# Crystals of four elements: density and elastic constant C13

Calculated data: density and elastic constant C13 of 7 crystals of four elements. Method: SevenNet-l3i5. Program: SevenNet.

| crystal | structure | density (g/cm³) | C13 (GPa) |
|---|---|---|---|
| Ca2ZrVS6 | P-3m1 | 3.0 | 18.2 |
| YBiTeSe | R3m | 6.9 | 31.6 |
| HfTaNbSi3 | I4mm | 8.3 | 38.4 |
| Zn5Hg2TeS6 | R3m | 5.3 | 40.5 |
| Ti4Cr2AlSn | R-3m | 5.8 | 138.6 |
| CoNi3Pt2Si6 | P4mm | 8.8 | 141.6 |
| TiTa2Mo2C5 | I4/mmm | 10.2 | 158.1 |

TiTa2Mo2C5 has the highest elastic constant C13 in the table, 158.1 GPa. Ca2ZrVS6 has the lowest elastic constant C13, 18.2 GPa. There is a tendency here. Crystals with a higher density usually have a higher elastic constant C13. YBiTeSe goes against this: its density is higher than that of Zn5Hg2TeS6 (6.9 g/cm³ against 5.3 g/cm³), yet its elastic constant C13 is lower (31.6 GPa against 40.5 GPa).